Data for films that contain fluorine: surface energy and mean nearest-neighbour distance

In the table below, 17 films that contain fluorine are listed together with their surface energy and mean nearest-neighbour distance, which were calculated with SevenNet-0 using SevenNet.

| crystal | crystal structure | film | surface energy (J/m²) | mean nearest-neighbour distance (Å) |
|---|---|---|---|---|
| RbF(001) | rock salt | 14.4 Å | 0.15 | 2.83 |
| CaIF(11-20) | P6_3/mmc | 8.3 Å | 0.15 | 2.49 |
| SrF2(110) | fluorite | 6.1 Å | 0.64 | 2.47 |
| CaClF(11-20) | P6_3/mmc | 5.9 Å | 0.57 | 2.39 |
| SrPbF4(11-20) | R-3m | 4.1 Å | 0.33 | 2.34 |
| SnF2(001) | P4_12_12 | 6.3 Å | 0.30 | 2.21 |
| CsBiF6(11-20) | R-3 | 8.2 Å | 0.05 | 2.17 |
| NaInF4(11-20) | R-3m | 7.8 Å | 0.32 | 2.13 |
| BaCuF4(010) | Cmc2_1 | 14.3 Å | 0.27 | 2.12 |
| Li2ClF(11-20) | P3m1 | 14.2 Å | 0.01 | 1.99 |
| MgZnF4(100) | Cmmm | 6.7 Å | 0.40 | 1.99 |
| ZnF2(001) | rutile | 7.8 Å | 0.67 | 1.97 |
| Li2F(11-20) | CdI2 type | 5.8 Å | 0.32 | 1.91 |
| KAlF4(100) | I-4m2 | 18.3 Å | 0.20 | 1.88 |
| RbSrCO3F(11-20) | P-6m2 | 7.9 Å | 0.44 | 1.86 |
| AlFeF5(100) | Immm | 7.2 Å | 0.53 | 1.82 |
| BePdF6(11-20) | R-3 | 12.0 Å | 0.20 | 1.73 |

In this set, the surface energy is highest for ZnF2(001) and lowest for Li2ClF(11-20), with values of 0.67 J/m² and 0.01 J/m². No clear relation between the surface energy and the mean nearest-neighbour distance is seen in this table. The 3 crystals that contain strontium have a mean surface energy of 0.47 J/m², the others one of 0.30 J/m².